**Surface energy, band gap and work function of films that contain antimony**

Here we compare 9 films that contain antimony. For each one the table gives the surface energy, band gap and work function. The values come from PBEsol calculations in Quantum ESPRESSO.

| crystal | crystal structure | film | surface energy (J/m²) | band gap (eV) | work function (eV) |
|---|---|---|---|---|---|
| VGe2Sb(11-20) | R3m | 5.4 Å | 0.70 | 0.0 | 4.3 |
| LaPd2Sb2(100) | P4/nmm | 4.6 Å | 0.80 | 0.0 | 4.3 |
| Ti2CoCuSb2(11-20) | R3m | 6.3 Å | 1.24 | 0.0 | 4.4 |
| Hf3Sb2S3(10-10) | P-62m | 12.5 Å | 1.24 | 0.0 | 4.4 |
| LaGaSb2(110) | C222_1 | 8.5 Å | 0.94 | 0.0 | 4.5 |
| TaNbSb2(010) | Imm2 | 9.3 Å | 1.97 | 0.0 | 4.6 |
| Ge2BiSbTe5(010) | Cm | 9.1 Å | 0.27 | 0.0 | 4.6 |
| OsSbS(001) | P2_1/c | 11.6 Å | 1.41 | 0.0 | 4.6 |
| Rb2SbBr6(111) | Fm-3m | 18.4 Å | 0.06 | 0.0 | 5.4 |

Rb2SbBr6(111) shows the lowest surface energy, 0.06 J/m². TaNbSb2(010) shows the highest, 1.97 J/m². We find no clear link between the work function and the surface energy in these crystals.